The table below lists the mean nearest-neighbour distance, net spin moment per atom, density and formation energy of 8 crystals of space group P-62m, calculated at the r2SCAN level with VASP.

```
crystal    mean nearest-neighbour distance (Å)  net moment per atom (μB)  density (g/cm³)  formation energy (eV/atom)
Y3TiO6                                   2.063                      0.09            3.985                       -3.48
Y3CrO6                                   2.054                      0.30            4.070                       -3.20
Y3MnO6                                   2.054                      0.40            4.094                       -3.20
Y3CoO6                                   2.043                      0.40            4.164                       -3.00
La6TiVO12                                2.119                      0.12            4.619                       -3.36
MnFeSb                                   2.625                      1.91            7.866                        0.14
MnFeBi                                   2.721                      2.16            9.488                        0.46
ThFePb                                   2.948                      0.45           11.735                       -0.03
```

On the whole, crystals with a higher density also have a larger mean nearest-neighbour distance. This does not hold for every pair. Y3CoO6 has the higher density (4.164 g/cm³ against 3.985 g/cm³ for Y3TiO6), yet its mean nearest-neighbour distance is smaller: 2.043 Å against 2.063 Å. For mean nearest-neighbour distance, the extremes are ThFePb at 2.948 Å and Y3CoO6 at 2.043 Å, the former being the largest and the latter the smallest in the table.